# Table of Debye temperature and formation energy for crystals of space group Immm that contain oxygen

PBE calculations in the unnamed plane-wave code supplied the Debye temperature and formation energy of the 7 crystals of space group Immm that contain oxygen in the following table.

| crystal | elastic Debye temperature (K) | formation energy (eV/atom) |
|---|---|---|
| Li2Ag2SO | 190 | -0.85 |
| Zr3HfO8 | 553 | -3.39 |
| Zr2HfO6 | 557 | -3.36 |
| GeSnO4 | 571 | -1.55 |
| TiVW2O8 | 585 | -2.31 |
| SiGeSn2O8 | 625 | -1.76 |
| Si3SnO8 | 841 | -2.22 |

Si3SnO8 shows the highest Debye temperature in the table (841 K), Li2Ag2SO the lowest (190 K). The Debye temperature and the formation energy show no evident connection here. Averaged over the 3 crystals that contain tin, the Debye temperature is 679 K, against 471 K for the others.